Listed here are 11 films that contain carbon together with their surface energy, mean nearest-neighbour distance and ionisation energy, as calculated in VASP at the PBEsol level.

```
crystal	crystal structure	film	surface energy (J/m²)	mean nearest-neighbour distance (Å)	ionisation energy (eV)
TiSi3C4(11-20)	P3m1	7.8 Å	2.46	1.85	4.9
SiPbC2(11-20)	R3m	6.8 Å	0.52	1.84	3.8
KLaC2O6(010)	Cm	7.8 Å	0.33	1.54	6.4
KSeCN(010)	Pbcm	10.0 Å	0.18	1.75	5.6
Al2CS(11-20)	R3m	6.8 Å	1.16	1.94	4.2
Al4C3(11-20)	R-3m	8.3 Å	2.00	1.96	4.8
BaMgC2O6(11-20)	R-3m	5.0 Å	0.79	1.49	6.5
HfSiC2(11-20)	R3m	4.9 Å	1.96	1.92	3.8
SrCO3(001)	Pnma	16.8 Å	0.63	1.54	4.5
Rb4PdPtC4(11-20)	P-3m1	5.3 Å	0.24	2.06	1.4
Sc2SeC(11-20)	R3m	5.6 Å	0.81	2.20	3.6
```

The mean nearest-neighbour distance is largest for Sc2SeC(11-20), at 2.20 Å, and smallest for BaMgC2O6(11-20), at 1.49 Å. Where the mean nearest-neighbour distance is larger, the ionisation energy is usually lower, although the relation is not strict. Al4C3(11-20) does not follow this pattern: its mean nearest-neighbour distance is larger than that of SiPbC2(11-20) (1.96 Å against 1.84 Å), yet its ionisation energy is higher (4.8 eV against 3.8 eV).